Table of band gap and mean nearest-neighbour distance for crystals of space group Imm2 that contain sulfur

Here are 15 crystals of space group Imm2 that contain sulfur with their band gap and mean nearest-neighbour distance. Every value comes from a PBE calculation run in SIESTA.

\begin{tabular}{lrr}
\hline
crystal & band gap (eV) & mean nearest-neighbour distance (Å) \\
\hline
Cd3TeSeS & 0.541 & 2.6751 \\
Hg5TeSe3S & 0.000 & 2.6734 \\
Cd5TeSe3S & 0.501 & 2.6630 \\
InBiTeS2 & 1.150 & 2.6602 \\
Mg3Pb2SeS4 & 1.089 & 2.6246 \\
Mg5TeSe3S & 1.887 & 2.6065 \\
Mg3TeSeS & 1.915 & 2.6022 \\
Nb2SnS & 0.000 & 2.5951 \\
ScInTeS2 & 1.539 & 2.5421 \\
Na3LiZn2S4 & 1.596 & 2.5196 \\
Cs2MnFeS4 & 0.000 & 2.5136 \\
InAsTeS2 & 0.387 & 2.5105 \\
Na2Bi2SO3 & 1.552 & 2.3918 \\
Zn5SeS4 & 1.795 & 2.3802 \\
Ti2SO & 0.000 & 2.2646 \\
\hline
\end{tabular}

Cd3TeSeS has the largest mean nearest-neighbour distance in the table, at 2.6751 Å, and Ti2SO the smallest, at 2.2646 Å. In this table, mean nearest-neighbour distance and band gap show no clear connection. With 2.5196 Å and 2.5105 Å, Na3LiZn2S4 and InAsTeS2 are almost twins in mean nearest-neighbour distance. Their band gap is another matter: 1.596 eV for Na3LiZn2S4, 0.387 eV for InAsTeS2.

With PBE, calculated band gaps are usually lower than the measured ones.